### Current results on estimated Vickers hardness, elastic constant C44 and lattice thermal conductivity at 300 K for crystals of space group R3m that contain phosphorus

Below are the estimated Vickers hardness, elastic constant C44 and lattice thermal conductivity at 300 K for 12 crystals of space group R3m that contain phosphorus. I obtained every value from PET-OMat-S calculations run in UPET.

| crystal | estimated Vickers hardness (GPa) | C44 (GPa) | lattice thermal conductivity at 300 K (W/(m K)) |
|---|---|---|---|
| In5SbAs3P | 3.55 | 20.94 | 7.3 |
| B7Sb2As2P3 | 16.48 | 101.40 | 128.2 |
| Al4SbAs2P | 5.44 | 32.18 | 26.8 |
| Al4As3P | 6.18 | 36.36 | 47.8 |
| B5SbAs3P | 16.57 | 101.45 | 192.8 |
| Ga7Sb2As2P3 | 5.42 | 32.06 | 11.4 |
| Ga5SbAs3P | 5.57 | 33.25 | 14.6 |
| Ga3B2P5 | 9.60 | 56.61 | 26.8 |
| Al2In3P5 | 5.40 | 32.04 | 26.7 |
| In7As6P | 4.01 | 23.17 | 17.6 |
| AlBP2 | 10.41 | 63.78 | 59.4 |
| In4SbAs2P | 3.38 | 20.19 | 7.5 |

- Among these results, In4SbAs2P has the lowest elastic constant C44 (20.19 GPa) and B5SbAs3P the highest elastic constant C44 (101.45 GPa).
- The order by elastic constant C44 matches the order by estimated Vickers hardness exactly for all crystals in the table.
- Among the crystals that contain boron, 4 in all, the elastic constant C44 averages 80.81 GPa, against 28.77 GPa for the others.